### Table of density and volume per atom for crystals that contain bismuth

This table holds calculated values, not measured ones: the density and volume per atom of 6 crystals that contain bismuth, obtained with revPBE in VASP. The mean atomic mass is given by the formula and does not depend on the calculations.

```
crystal             mean atomic mass (u)  density (g/cm³)  volume per atom (Å³)
Cs2AgBiBr6 (Fm-3m)                   106              4.4                  40.3
BiTe (rock salt)                     168              7.9                  35.2
BiTe (R-3m)                          168              8.1                  34.6
TlBi2 (P6/mmm)                       207             10.3                  33.4
Na3Bi (P6_3/mmc)                      69              3.5                  33.1
BiS (CsCl type)                      121              8.5                  23.7
```

The highest density in the table belongs to TlBi2, at 10.3 g/cm³, and the lowest to Na3Bi, at 3.5 g/cm³. On the whole, the mean atomic mass is higher where the density is higher, though not in every case. The tendency does not hold for BiS and BiTe (rock salt). The density of BiS is 8.5 g/cm³ and that of BiTe (rock salt) is 7.9 g/cm³, but the mean atomic mass of BiS, 121 u, is lower than the 168 u of BiTe (rock salt). The volume per atom explains why BiTe (rock salt) is less dense than BiS despite its heavier atoms. It is 35.2 Å³ for BiTe (rock salt) but only 23.7 Å³ for BiS.